Calculations with WC in FLEUR were carried out for 7 crystals of space group F-43m. The table gives the resulting Fermi velocities. Prior to these calculations, all structures had been relaxed using PBE. The column for mean atomic mass requires no calculation of the kind described above. It is determined by the formula.

```
crystal,mean Fermi velocity (×10⁵ m/s),mean atomic mass (u)
CoCuRePb,2.44,129.0
AlNiCuAg,8.02,64.3
Li2GaPd,8.41,47.5
CoRe2Si,2.93,114.9
Li2InPd,8.66,58.8
NiCuAgBi,6.02,109.8
Zn2GaPt,8.48,98.9
```

Li2InPd shows the highest Fermi velocity, 8.66 ×10⁵ m/s, whereas CoCuRePb shows the lowest, 2.44 ×10⁵ m/s. The mean atomic mass and the Fermi velocity tend to move in opposite directions: where the mean atomic mass is higher, the Fermi velocity is mostly lower. Li2InPd and Li2GaPd run against this tendency. Li2InPd has the higher mean atomic mass of the two (58.8 u against 47.5 u), yet its Fermi velocity is higher (8.66 ×10⁵ m/s against 8.41 ×10⁵ m/s).